**Crystals of space group Pm, calculated band gaps**

For 11 crystals of space group Pm, the band gaps given below were calculated with revPBE, using GPAW 26.7.0. The crystal structures were relaxed beforehand with PBE, a different method from the one used for these values. Values of the mean atomic mass were not calculated but follow from the composition stated in the formula.

```
crystal,band gap (eV),mean atomic mass (u)
Si5GeN8,4.002,23.2
Si7SnC8,1.512,25.7
TaNbV2O10,1.490,38.3
KAgH2O2,1.167,30.2
MgHg3SeS3,0.225,100.2
LiAgH2O2,0.203,24.8
GaIn2Sb3,0.000,110.8
AlGa2InSb4,0.000,96.0
NaAgH2O2,0.000,27.5
TaNbTe5,0.000,130.3
PdPtSiGe,0.000,100.6
```

For LiAgH2O2 0.203 eV, NaAgH2O2 0.000 eV, KAgH2O2 1.167 eV, which differ only in one element taken from successive periods of the same group, the band gap varies without a steady trend. In general, the mean atomic mass is lower where the band gap is larger. Although MgHg3SeS3 has a larger band gap than NaAgH2O2 (0.225 eV and 0.000 eV), its mean atomic mass of 100.2 u is higher than the 27.5 u of NaAgH2O2. For the 3 crystals that contain silicon, the band gap averages 1.838 eV. The remaining crystals average 0.386 eV.